Below are density and volume per atom of 12 crystals of space group P4/mmm. All values were calculated with MACE-MPA-0 in MACE 0.3.16.

| crystal | density (g/cm³) | volume per atom (Å³) |
|---|---|---|
| CeGa6Pd | 7.150 | 19.30 |
| MgScNO | 3.814 | 10.81 |
| AlTlNi6N2 | 8.919 | 11.39 |
| BaTiAl2O6 | 5.224 | 10.65 |
| CaCd2PbO4 | 7.129 | 15.61 |
| ZnPb3Te2S2 | 7.049 | 29.63 |
| LaPbB12 | 5.354 | 10.54 |
| Pt5SiSn | 16.372 | 16.26 |
| Nb3W | 10.844 | 17.71 |
| Y8Te3SO8 | 5.557 | 18.74 |
| CaTi2SnO6 | 4.854 | 11.99 |
| LiSbS2 | 4.006 | 19.98 |

The density of Pt5SiSn, 16.372 g/cm³, is the highest in the table. That of MgScNO, 3.814 g/cm³, is the lowest. No clear relation between volume per atom and density shows in this table. Density is the mean atomic mass divided by the volume per atom. With mass in u and volume in Å³, multiplying by 1.6605 gives g/cm³.